Here, 8 crystals of four elements are listed with their effective electron mass, effective hole mass and band gap. Each value was computed with PBEsol in FLEUR. Before these calculations, all structures were relaxed with PBE.

| crystal | structure | electron mass (mₑ) | hole mass (mₑ) | band gap (eV) |
|---|---|---|---|---|
| Tl2SnPbI6 | P4/m | 0.158 | 0.172 | 1.03 |
| ScInCu2O4 | P-3m1 | 0.474 | 2.872 | 0.56 |
| Cs2SnPbI6 | P4/m | 0.164 | 0.153 | 0.99 |
| Y2GaInN4 | P-42m | 0.208 | 1.678 | 0.38 |
| Sc2AlGaN4 | Cm | 0.402 | 0.420 | 0.96 |
| Sc2AlGaN4 | P-1 | 0.393 | 0.398 | 0.97 |
| NaLuSeS | I4_1md | 0.362 | 0.508 | 1.86 |
| CsLi6BiO6 | R-3m | 0.424 | 1.663 | 1.44 |

In most cases, a larger effective electron mass goes with a larger effective hole mass. The trend does not hold for Sc2AlGaN4 (Cm) and Y2GaInN4. Sc2AlGaN4 (Cm) has an effective electron mass of 0.402 mₑ, while Y2GaInN4 has 0.208 mₑ. However, Sc2AlGaN4 (Cm) has an effective hole mass of 0.420 mₑ, which is smaller than the 1.678 mₑ of Y2GaInN4. The largest effective electron mass in the table belongs to ScInCu2O4 (0.474 mₑ). The smallest effective electron mass belongs to Tl2SnPbI6 (0.158 mₑ). The mean effective electron mass differs between two groups. It is 0.423 mₑ for the 3 crystals that contain scandium. It is 0.263 mₑ for the others. PBEsol tends to give band gaps below the measured values. We should keep one limit in mind. These calculations cannot tell whether each crystal can actually be made. Some are only known on paper.